# Results for point defects in crystals that contain molybdenum: outward shift of the neighbours and maximum shift of a host atom

This table gathers calculated values of the outward shift of the neighbours and maximum shift of a host atom for 15 point defects in crystals that contain molybdenum. All of them come from PET-MAD-S 1.6 calculations run in UPET.

\begin{tabular}{lrrrr}
\hline
crystal & crystal structure & defect & mean outward shift of neighbours (Å) & max. shift of a host atom (Å) \\
\hline
WMoSi2Ge2 & Cm & Ge-on-Si antisite (next to 5 Ge, 2 Mo and 3 W), cell of 36 atoms & 0.02 & 0.03 \\
ReMoTe2S2 & Imm2 & Te vacancy (next to 2 Mo and 1 Re), cell of 23 atoms & 0.08 & 0.11 \\
NbW2Mo2C5 & P3m1 & W vacancy (site 2 of 2), cell of 39 atoms & 0.10 & 0.18 \\
W6Mo & C2/m & W vacancy (next to 1 Mo and 7 W), cell of 27 atoms & -0.02 & 0.03 \\
HfMoAs2 & Imm2 & Mo-on-As antisite (next to 2 Hf and 4 Mo), cell of 36 atoms & 0.03 & 0.22 \\
Ti2NbMoN4 & P-3m1 & Mo vacancy, cell of 31 atoms & 0.03 & 0.15 \\
W2MoN3 & R32 & N vacancy, cell of 23 atoms & 0.05 & 0.05 \\
NbAl6Mo & P4/mmm & Al vacancy (next to 8 Al and 4 Nb), cell of 31 atoms & -0.04 & 0.07 \\
TiMoC & P3m1 & Ti-on-Mo antisite, cell of 27 atoms & 0.01 & 0.03 \\
ZrMo2 & cubic Laves & Zr vacancy, cell of 23 atoms & -0.01 & 0.03 \\
Mo3B2 & P4/mbm & Mo vacancy (6-fold site), cell of 29 atoms & -0.03 & 0.05 \\
Ti2WMoSi4 & Pmm2 & Si vacancy (next to 1 Mo, 6 Si, 4 Ti and 1 W), cell of 31 atoms & -0.11 & 0.69 \\
MoB2 & P6\_3/mmc & B vacancy (site 1 of 3), cell of 47 atoms & 0.05 & 0.07 \\
TiNb2Mo4 & Fmm2 & Nb-on-Ti antisite, cell of 28 atoms & 0.01 & 0.03 \\
Al5CuMo2 & P4/mmm & Al vacancy (next to 6 Al, 2 Cu and 4 Mo), cell of 31 atoms & -0.05 & 0.17 \\
\hline
\end{tabular}

No clear connection between the outward shift of the neighbours and the maximum shift of a host atom can be seen in these results.